Computed minimum direct gap and effective electron mass of crystals that contain tin

The table lists the minimum direct gap and effective electron mass of 11 crystals that contain tin, calculated with PBE in ABINIT. The calculations start from structures previously relaxed with PBEsol. The mean atomic mass follows from the formula alone and does not depend on the calculations.

```
crystal                    minimum direct gap (eV)  electron mass (mₑ)  mean atomic mass (u)
SnO2 (C2/c)                                    1.2               0.286                  50.2
HfSiSn2O8 (Cmmm)                               2.2               0.303                  47.7
SrSnF4 (R-3m)                                  4.0               0.618                  47.1
SnO2 (I4_1/amd)                                1.9               0.220                  50.2
Cs4SnS4 (P-43m)                                2.4               0.568                  86.5
BaSnO3 (cubic perovskite)                      1.3               0.157                  60.8
Cs2SnI3Br3 (Fmm2)                              0.3               0.242                 111.7
Ca6SnO8 (Fm-3m)                                3.3               0.419                  32.5
Si5Sn3 (P-43m)                                 0.6               0.171                  62.1
Cd5SnSe4S2 (P3m1)                              0.7               0.156                  88.4
Si7SnC8 (P3m1)                                 2.6               0.383                  25.7
```

- A larger effective electron mass is, in most cases, accompanied by a larger minimum direct gap.
- Cs2SnI3Br3 departs from this trend. Its effective electron mass is larger than that of BaSnO3 (0.242 mₑ against 0.157 mₑ), yet its minimum direct gap is smaller (0.3 eV against 1.3 eV).
- Values of the minimum direct gap lie between 0.3 eV, for Cs2SnI3Br3, and 4.0 eV, for SrSnF4.